**Crystals of space group Cm that contain nitrogen: volume per atom and shear modulus**

What follows is a table of 17 crystals of space group Cm that contain nitrogen, each given with its volume per atom and shear modulus. None of these figures was measured: they come from calculations with SevenNet-0, carried out in SevenNet 0.13.0.

| crystal | volume per atom (Å³) | shear modulus (GPa) |
|---|---|---|
| WMo7N8 | 10.3 | 138.2 |
| Hf2Ti3C2N3 | 10.8 | 131.1 |
| Sc2AlGaN4 | 10.4 | 119.9 |
| NbW2CN2 | 10.7 | 119.3 |
| Zr2HfNb2N5 | 11.8 | 88.5 |
| Al3GaIn2N6 | 12.5 | 84.2 |
| Y3Sc2InN6 | 13.4 | 83.1 |
| YSc2In2N5 | 12.8 | 81.0 |
| YAl3In2N6 | 13.5 | 64.2 |
| ZnIn4GeN6 | 14.6 | 53.7 |
| ZrSiN2O | 14.6 | 53.4 |
| TiMoCN | 10.9 | 51.7 |
| ZnIn4SnN6 | 15.4 | 51.5 |
| AlGa4P2N3 | 15.2 | 33.5 |
| In6PN5 | 17.6 | 32.5 |
| AlGa4P4N | 19.1 | 29.4 |
| Sc2InBN4 | 14.5 | 26.6 |

Of all the entries, AlGa4P4N shows the largest volume per atom and WMo7N8 the smallest: 19.1 Å³ against 10.3 Å³. Where the shear modulus is higher, the volume per atom is generally smaller. The tendency does not hold everywhere. For Y3Sc2InN6, the shear modulus is 83.1 GPa, above the 51.7 GPa of TiMoCN, but the volume per atom of Y3Sc2InN6, 13.4 Å³, is larger than that of TiMoCN, 10.9 Å³. Also at odds with the trend are ZnIn4SnN6 and Sc2InBN4. The shear modulus of ZnIn4SnN6, 51.5 GPa, is higher than that of Sc2InBN4, 26.6 GPa, whereas the volume per atom of ZnIn4SnN6, 15.4 Å³, is larger than the 14.5 Å³ found for Sc2InBN4. Averaged over the 3 crystals that contain phosphorus, the volume per atom is 17.3 Å³. For the remainder, the average is 12.6 Å³. Not every crystal in this list is known to be obtainable, and calculations of this sort cannot decide the question. A few exist only on paper.